### Change in volume per atom, maximum gap near the Fermi level and distance to the site's neighbours of aluminium-doped crystals that contain germanium

Calculated values (LDA, CP2K) of the change in volume per atom, maximum gap near the Fermi level and distance to the site's neighbours are listed for 12 aluminium-doped crystals that contain germanium.

| crystal | crystal structure | defect | change in volume (%) | max. gap near the Fermi level (eV) | mean distance to neighbours (Å) |
|---|---|---|---|---|---|
| Zr2SiGeO8 | P-4m2 | Al-doped, cell of 24 atoms | -5.14 | 4.594 | 1.7209 |
| GeSnO4 | P-42_1m | Al-doped, cell of 24 atoms | -3.11 | 1.854 | 1.9157 |
| Ge3TeSeS | P3m1 | Al-doped, cell of 24 atoms | -1.32 | 0.246 | 2.6003 |
| GeBi2Te4 | R-3m | Al-doped, cell of 28 atoms | -0.60 | 0.280 | 2.8936 |
| MgGeP2 | I-42d | Al-doped, cell of 32 atoms | 0.29 | 1.456 | 2.3326 |
| SiGe6 | Cm | Al-doped, cell of 28 atoms | 0.47 | 0.234 | 2.4298 |
| SiGe | wurtzite | Al-doped, cell of 36 atoms | 0.52 | 0.349 | 2.4147 |
| Si3Ge4Sn | Pmm2 | Al-doped, cell of 32 atoms | 0.64 | 0.350 | 2.4213 |
| Si3Ge | P2/m | Al-doped, cell of 32 atoms | 0.79 | 0.284 | 2.4067 |
| SiGe3 | R3m | Al-doped, cell of 28 atoms | 0.83 | 0.330 | 2.4270 |
| Si2Ge | P3m1 | Al-doped, cell of 24 atoms | 1.13 | 0.380 | 2.4082 |
| SiGeO4 | I-4 | Al-doped, +2.25% biaxial strain in the (001) plane, cell of 24 atoms | 3.24 | 4.921 | 1.7280 |

In most cases, the crystal with the larger maximum gap near the Fermi level has the smaller distance to the site's neighbours. Counterexample: Al-doped Si3Ge4Sn and Al-doped Si3Ge. Maximum gap near the Fermi level: 0.350 eV and 0.284 eV. Distance to the site's neighbours: 2.4213 Å and 2.4067 Å. So Al-doped Si3Ge4Sn has the larger maximum gap near the Fermi level and yet the larger distance to the site's neighbours. Al-doped GeBi2Te4 and Al-doped SiGe6 also depart from the tendency: the maximum gap near the Fermi level of Al-doped GeBi2Te4, 0.280 eV, is larger than that of Al-doped SiGe6, 0.234 eV, but the distance to the site's neighbours of Al-doped GeBi2Te4, 2.8936 Å, is larger than that of Al-doped SiGe6, 2.4298 Å. The largest maximum gap near the Fermi level belongs to Al-doped SiGeO4, at 4.921 eV. The smallest belongs to Al-doped SiGe6, at 0.234 eV.